Values of formation energy and mean nearest-neighbour distance are given for 11 crystals that contain tellurium. They were obtained from PBEsol calculations run in VASP. These results do not establish that every crystal listed can be made. Some of the crystals exist only on paper.

| crystal | structure | formation energy (eV/atom) | mean nearest-neighbour distance (Å) |
|---|---|---|---|
| SnPb3Te2Se2 | Pmmm | -0.393 | 3.1087 |
| ZnHgTeSe | Pmm2 | -0.322 | 2.5700 |
| Be4TeO7 | F-43m | -2.268 | 1.6548 |
| RuTeS | Cm | -0.264 | 2.4023 |
| Y2TeO6 | R-3 | -2.537 | 1.9816 |
| Co3TeO6 | R-3 | -0.832 | 1.9509 |
| TeSe7 | Pm-3m | 0.096 | 2.8385 |
| CdHg2Te3 | C2 | -0.167 | 2.7442 |
| ReMoTe2S2 | Imm2 | -0.531 | 2.4827 |
| Hg2TeSe | P3m1 | -0.151 | 2.7038 |
| AsTe | rock salt | 0.070 | 2.9249 |

A larger mean nearest-neighbour distance mostly goes with a higher formation energy in these crystals. A deviation: SnPb3Te2Se2 has mean nearest-neighbour distance 3.1087 Å and formation energy -0.393 eV/atom, while Hg2TeSe has mean nearest-neighbour distance 2.7038 Å and formation energy -0.151 eV/atom. Although the mean nearest-neighbour distance of SnPb3Te2Se2 is larger, its formation energy is lower. Although Y2TeO6 and Co3TeO6 nearly agree in mean nearest-neighbour distance, at 1.9816 Å and 1.9509 Å, their values of formation energy are distinct: -2.537 eV/atom and -0.832 eV/atom. Extremes of mean nearest-neighbour distance: maximum 3.1087 Å (SnPb3Te2Se2), minimum 1.6548 Å (Be4TeO7).